The density, transverse speed of sound and elastic constant C44 of 8 crystals that contain yttrium follow. They were calculated with UPET, using PET-OMat-S. The mass column needs no calculation. The formula fixes it.

```
crystal    structure  density (g/cm³)  transverse speed of sound (km/s)  C44 (GPa)  mean atomic mass (u)
YScN2       I4_1/amd            5.098                               5.0      130.6                  40.5
Y3GaN4         P-43m            4.903                               2.6       44.0                  49.1
YCu        CsCl type            6.054                               2.4       35.5                  76.2
YIn2N3         P-3m1            7.343                               3.4       74.4                  60.1
GdY             R-3m            6.265                               1.6       13.5                 123.1
Y2O3           P-3m1            5.455                               2.7       73.1                  45.2
Y3V3Tl2C2      P-4m2            7.479                               2.7       43.6                  85.2
LaYAl4Rh6     P6/mmm            7.589                               3.0       67.6                  79.4
```

The transverse speed of sound and the elastic constant C44 tend to rise together. A higher transverse speed of sound usually comes with a higher elastic constant C44. An exception: Y3V3Tl2C2 has a higher transverse speed of sound than Y3GaN4 (2.7 km/s against 2.6 km/s). Its elastic constant C44 is lower all the same (43.6 GPa against 44.0 GPa). The mean transverse speed of sound is 3.7 km/s for the 3 crystals that contain nitrogen, and 2.5 km/s for the rest. The transverse speed of sound is highest for YScN2, 5.0 km/s, and lowest for GdY, 1.6 km/s.